# Calculated change in volume per atom, distance to the site's neighbours and maximum gap near the Fermi level for point defects in crystals that contain tungsten

Listed below are 12 point defects in crystals that contain tungsten together with their change in volume per atom, distance to the site's neighbours and maximum gap near the Fermi level. All values were obtained from PBE+D3(BJ) calculations performed in the unnamed code.

| crystal | crystal structure | defect | change in volume (%) | mean distance to neighbours (Å) | max. gap near the Fermi level (eV) |
|---|---|---|---|---|---|
| WSe2 | P6_3/mmc | Bi-doped, −0.5% biaxial strain in the (0001) plane, cell of 24 atoms | 2.0 | 2.868 | 0.6 |
| WMo3SeS7 | P3m1 | I-doped, cell of 48 atoms | 1.2 | 2.773 | 0.5 |
| WTeSe | P6_3mc | V-doped, −1.5% biaxial strain in the (0001) plane, cell of 24 atoms | -1.0 | 2.571 | 0.5 |
| WMoS4 | P-6m2 | 11.1% Sb, +2.25% biaxial strain in the (0001) plane | -0.3 | 2.547 | 0.5 |
| WSeS | P3m1 | 8.33% As | -0.7 | 2.546 | 0.4 |
| WMoSe2S2 | P3m1 | Ta-doped, cell of 24 atoms | 0.5 | 2.497 | 0.5 |
| W3Se2S4 | Cm | 8.33% Cl | 0.0 | 2.487 | 0.8 |
| W2Se3S | P3m1 | Mo-doped, cell of 24 atoms | -0.1 | 2.476 | 0.8 |
| WS2 | R3m | P-doped, cell of 36 atoms | -1.0 | 2.433 | 0.8 |
| W4Te3S5 | Cm | V-doped, cell of 24 atoms | -0.9 | 2.422 | 0.5 |
| W4Te3Se5 | Cm | P-doped, cell of 24 atoms | -1.3 | 2.412 | 0.3 |
| W3MoS8 | Imm2 | V-doped, cell of 24 atoms | -1.2 | 2.347 | 0.7 |

As a tendency, the change in volume per atom is larger for crystals whose distance to the site's neighbours is larger. One case that departs from this is V-doped WTeSe, whose distance to the site's neighbours of 2.571 Å exceeds the 2.476 Å of Mo-doped W2Se3S, while its change in volume per atom of -1.0 % is smaller than the -0.1 % of Mo-doped W2Se3S. Bi-doped WSe2 shows the largest change in volume per atom in the set, 2.0 %, while P-doped W4Te3Se5 shows the smallest, -1.3 %. Separating the 3 crystals that contain tellurium from the others gives mean values of the change in volume per atom of -1.1 % and 0.0 %, respectively.